For this part of the report we calculated the change in volume per atom, distance to the site's neighbours and substitution energy of 7 carbon-doped crystals using LDA in the unnamed code, and the results are collected in the table.

<table>
<tr><th>crystal</th><th>crystal structure</th><th>defect</th><th>change in volume (%)</th><th>mean distance to neighbours (Å)</th><th>substitution energy (eV)</th></tr>
<tr><td>Ga4PN3</td><td>P-43m</td><td>C-doped, cell of 32 atoms</td><td>0.39</td><td>1.98</td><td>3.091</td></tr>
<tr><td>GdCo3B2</td><td>P6/mmm</td><td>C-doped, cell of 36 atoms</td><td>-0.43</td><td>1.98</td><td>0.896</td></tr>
<tr><td>MoN</td><td>P6_3mc</td><td>C-doped, cell of 32 atoms</td><td>0.18</td><td>2.14</td><td>1.538</td></tr>
<tr><td>Y2ScAlN4</td><td>R-3m</td><td>C-doped, cell of 32 atoms</td><td>0.78</td><td>2.29</td><td>4.233</td></tr>
<tr><td>YIn3N4</td><td>Pm-3m</td><td>C-doped, cell of 32 atoms</td><td>0.55</td><td>2.34</td><td>3.732</td></tr>
<tr><td>YSc2In2N5</td><td>Imm2</td><td>C-doped, cell of 30 atoms</td><td>0.67</td><td>2.28</td><td>4.149</td></tr>
<tr><td>Sc3InN4</td><td>Cmmm</td><td>C-doped, cell of 32 atoms</td><td>0.72</td><td>2.25</td><td>4.238</td></tr>
</table>

The substitution energy ranges from 0.896 eV for C-doped GdCo3B2 up to 4.238 eV for C-doped Sc3InN4. Most of the time, the crystals whose substitution energy is higher are also the ones whose change in volume per atom is larger. One case that goes against this is C-doped Sc3InN4 compared with C-doped Y2ScAlN4. With a substitution energy of 4.238 eV against 4.233 eV, C-doped Sc3InN4 has the higher substitution energy, but its change in volume per atom of 0.72 % is smaller than the 0.78 % of C-doped Y2ScAlN4. For the 3 crystals in the table that contain scandium, the mean substitution energy comes to 4.207 eV. For all the others it is 2.314 eV. All defects here are neutral. Their energies are given for atoms exchanged with the pure elements.